# Calculated shear modulus, elastic constant C12, elastic constant C13 and elastic constant C11 for crystals of four elements

We calculated shear modulus, elastic constant C12, elastic constant C13 and elastic constant C11 for 10 crystals of four elements with HSE06, using VASP, and put the results in the table below.

\begin{tabular}{lrrrr}
\hline
crystal & shear modulus (GPa) & C12 (GPa) & C13 (GPa) & C11 (GPa) \\
\hline
Al4CN2O (I-42m) & 109 & 160 & 144 & 257.69 \\
GaBiSO6 (P312) & 77 & 158 & 98 & 324.18 \\
GaWBiO6 (P312) & 66 & 135 & 101 & 283.66 \\
GaBiTeO6 (P312) & 70 & 131 & 98 & 281.21 \\
Zr2SiGeO8 (I-4m2) & 99 & 77 & 152 & 394.16 \\
AlCd2AgS4 (I-42m) & 20 & 54 & 54 & 80.13 \\
Ga2CdSiAs4 (I-42m) & 42 & 50 & 52 & 111.22 \\
In2CdSiAs4 (I-42m) & 33 & 43 & 47 & 91.22 \\
CaMg2AsP (P3m1) & 42 & 38 & 28 & 118.09 \\
AlCd2AgTe4 (I-42m) & 16 & 35 & 36 & 55.79 \\
\hline
\end{tabular}

Of all the crystals listed, Zr2SiGeO8 comes out with the highest elastic constant C13, 152 GPa, while CaMg2AsP has the lowest, 28 GPa. In most cases, a crystal with a higher elastic constant C12 also has a higher elastic constant C13. One exception is GaBiSO6 against Zr2SiGeO8: GaBiSO6 has the higher elastic constant C12 (158 GPa versus 77 GPa), but its elastic constant C13 is lower, 98 GPa versus 152 GPa. Averaged over the 5 crystals that contain oxygen, elastic constant C13 comes to 119 GPa. For all the others it's 43 GPa.